The table lists the formation energy and mean nearest-neighbour distance of 15 crystals that contain carbon, calculated with MACE-MPA-0+D3(BJ) in MACE.

| crystal | structure | formation energy (eV/atom) | mean nearest-neighbour distance (Å) |
|---|---|---|---|
| SiCO4 | Imm2 | -1.89 | 1.4413 |
| ScAl2CNO | R-3m | -1.76 | 1.9579 |
| YAl2CNO | R-3m | -1.66 | 1.9844 |
| Ba2C2S2IN2Cl | Pm | -1.17 | 2.0385 |
| Pb2CO6 | C2 | -1.07 | 1.7461 |
| SiGe3C2O4 | C2 | -1.01 | 1.7975 |
| Sn2CO2 | I-4m2 | -0.60 | 2.0388 |
| SiC | P6_3mc | -0.32 | 1.8863 |
| SrC2 | C2/m | -0.05 | 1.7501 |
| Al2TeC | R3m | 0.01 | 2.1341 |
| HfTiSi2C4 | P3m1 | 0.01 | 1.9376 |
| P2H2C9S2Cl2 | P-1 | 0.07 | 1.4451 |
| HfSiC2 | R3m | 0.08 | 1.9682 |
| NbAlC2 | P6_3mc | 0.20 | 2.0232 |
| Se2C | R-3c | 0.69 | 1.6967 |

The formation energy ranges from -1.89 eV/atom for SiCO4 to 0.69 eV/atom for Se2C. In this set, mean nearest-neighbour distance and formation energy do not appear to be related in any clear way.